# Calculated ionisation energy, electron affinity, minimum direct gap and surface energy of films with (110) faces

Here we present ionisation energy, electron affinity, minimum direct gap and surface energy for 8 films with (110) faces, all calculated with r2SCAN in VASP.

| crystal | crystal structure | film | ionisation energy (eV) | electron affinity (eV) | minimum direct gap (eV) | surface energy (J/m²) |
|---|---|---|---|---|---|---|
| TiO2(110) | P4_2/mnm | 9.7 Å | 7.7 | 6.0 | 1.75 | 0.98 |
| BaWO4(110) | I4_1/amd | 8.5 Å | 7.4 | 2.6 | 4.74 | 0.45 |
| LiCl(110) | rock salt | 9.0 Å | 6.9 | 1.1 | 5.80 | 0.41 |
| ZnO(110) | P4_2/mnm | 13.7 Å | 6.1 | 4.6 | 1.42 | 1.15 |
| SiN2(110) | Pa-3 | 6.3 Å | 5.8 | 4.9 | 1.05 | 4.63 |
| BiAsSe(110) | Pnma | 3.5 Å | 5.2 | 4.6 | 0.57 | 0.29 |
| CdSiBi2(110) | I-42d | 4.6 Å | 4.7 | 4.2 | 0.56 | 0.34 |
| InSb(110) | zinc blende | 11.6 Å | 4.7 | 3.9 | 0.88 | 0.45 |

Crystals with a higher ionisation energy tend to have a larger minimum direct gap as well. An exception appears for TiO2(110) and LiCl(110), where TiO2(110) has the higher ionisation energy (7.7 eV against 6.9 eV) but a smaller minimum direct gap (1.75 eV against 5.80 eV).